Band gaps in a set of crystals of space group Pm that contain sulfur

This table collects PW91 results for the band gaps of 13 crystals of space group Pm that contain sulfur. I performed the calculations with GPAW. Before these calculations, I relaxed the crystal structures with a different method, PBE. The column of mean atomic masses reflects only the composition given by each formula, not the calculations.

| crystal | mean atomic mass (u) | band gap (eV) |
|---|---|---|
| ZnCd3Se3S | 84 | 0.6 |
| Zn4TeSeS2 | 67 | 0.8 |
| ZnCd5Se5S | 88 | 0.5 |
| Mg2Zn2TeSeS2 | 56 | 1.0 |
| Sn2Te2SeS | 101 | 0.0 |
| Pt2Te2SeS | 126 | 0.0 |
| Ge4Sn2Te4SeS | 96 | 0.5 |
| Cd4Te2SeS | 102 | 0.3 |
| Ge2TeS | 76 | 0.2 |
| Mg4TeSeS2 | 46 | 2.0 |
| ZnHg5Se5S | 125 | 0.0 |
| TaNbS5 | 62 | 0.0 |
| Pd2Te2SeS | 97 | 0.0 |

In general, the band gap is smaller where the mean atomic mass is higher, although the trend is not strict. An exception is found for Ge4Sn2Te4SeS and TaNbS5: the mean atomic mass of Ge4Sn2Te4SeS is higher (96 u against 62 u), yet its band gap is larger (0.5 eV against 0.0 eV).

With PW91, calculated band gaps generally come out below the measured ones.